# The bulk modulus, formation energy, mean nearest-neighbour distance and shear modulus of crystals of two elements

For 7 crystals of two elements, we calculated the bulk modulus, formation energy, mean nearest-neighbour distance and shear modulus with PBE, using the unnamed code, and gathered the results in the table.

| crystal | bulk modulus (GPa) | formation energy (eV/atom) | mean nearest-neighbour distance (Å) | shear modulus (GPa) |
|---|---|---|---|---|
| WSi2 (P6_422) | 220.3 | −0.2713 | 2.5787 | 148.23 |
| SnO2 (fluorite) | 186.8 | −1.3606 | 2.2271 | 53.63 |
| Al2O3 (C2/m) | 184.2 | −2.9731 | 1.8032 | 101.24 |
| Cu3Pt (Cu3Au type) | 168.8 | −0.1343 | 2.6362 | 54.94 |
| SrCa5 (C2/m) | 16.1 | 0.0104 | 3.9363 | 7.50 |
| Tl2Te5 (I4/m) | 10.5 | −0.0330 | 2.9627 | 6.19 |
| SnSe2 (I-42d) | 10.0 | −0.3106 | 2.5763 | 6.08 |

SrCa5 has the highest formation energy in the table, at 0.0104 eV/atom, and Al2O3 the lowest, at −2.9731 eV/atom. Every crystal holds the same place whether the table is sorted by mean nearest-neighbour distance or by formation energy.